We report the minimum optical phonon frequency, Debye temperature and maximum zone-centre phonon frequency without LO shift of 11 crystals of space group C2. Every value results from a calculation with PET-OMat-S+D3(BJ) in UPET 0.3.1.

| crystal | min. optical phonon at Γ (cm⁻¹) | elastic Debye temperature (K) | max. phonon at Γ, no LO shift (cm⁻¹) |
|---|---|---|---|
| Si3Sn3N8 | 90.8 | 539.57 | 926.9 |
| WSnO5 | 96.0 | 441.48 | 892.0 |
| Cu4SiCS6 | 32.7 | 295.22 | 883.4 |
| Hf3Si3P8 | 36.4 | 324.32 | 438.3 |
| TaNbP2 | 115.1 | 483.60 | 421.9 |
| Ga2In3P5 | 79.4 | 331.68 | 365.4 |
| Mg6TeS5 | 71.8 | 298.43 | 355.2 |
| Hf3Si3As8 | 40.5 | 251.32 | 354.1 |
| Zn6TeS5 | 67.8 | 317.46 | 328.2 |
| TaNbBi2 | 36.0 | 212.79 | 221.0 |
| In5Sb2As3 | 49.1 | 211.04 | 213.6 |

The highest Debye temperature belongs to Si3Sn3N8 (539.57 K) and the lowest Debye temperature to In5Sb2As3 (211.04 K). The maximum zone-centre phonon frequency without LO shift and the Debye temperature follow a common trend: where the maximum zone-centre phonon frequency without LO shift is higher, the Debye temperature is usually higher too. Compared with Ga2In3P5, Cu4SiCS6 has a higher maximum zone-centre phonon frequency without LO shift (883.4 cm⁻¹ against 365.4 cm⁻¹), yet a lower Debye temperature (295.22 K against 331.68 K), contrary to the trend. The Debye temperature separates WSnO5 (441.48 K) from Cu4SiCS6 (295.22 K), even though their maximum zone-centre phonon frequency without LO shift nearly matches (892.0 cm⁻¹ and 883.4 cm⁻¹).